Computed mean nearest-neighbour distance and Young's modulus across crystals of space group P-42m

Using UPET with PET-OMat-S, we calculated the mean nearest-neighbour distance and Young's modulus of 14 crystals of space group P-42m. The results are tabulated here.

\begin{tabular}{lrr}
\hline
crystal & mean nearest-neighbour distance (Å) & Young's modulus (GPa) \\
\hline
GeSnC14 & 1.68 & 570 \\
ZnGa6SiN8 & 1.89 & 263 \\
ScAl2InN4 & 1.98 & 192 \\
YAl2InN4 & 2.01 & 155 \\
Si14SnC & 2.25 & 141 \\
Si14GeSn & 2.39 & 136 \\
Si2Ge5C & 2.23 & 131 \\
Y2ScGaN4 & 2.11 & 115 \\
Al4Sb2AsP & 2.51 & 86 \\
Ga4Sb2AsP & 2.51 & 85 \\
In4As2PN & 2.41 & 73 \\
In4Sb2AsP & 2.70 & 56 \\
MgZn2CdSe4 & 2.53 & 56 \\
NaLi2HfCuSe4 & 2.59 & 20 \\
\hline
\end{tabular}

The highest Young's modulus in the table belongs to GeSnC14 (570 GPa), the lowest to NaLi2HfCuSe4 (20 GPa). In general, mean nearest-neighbour distance falls as Young's modulus rises in this set. Compared with Y2ScGaN4, Si14SnC has a higher Young's modulus (141 GPa versus 115 GPa) and yet a larger mean nearest-neighbour distance (2.25 Å versus 2.11 Å).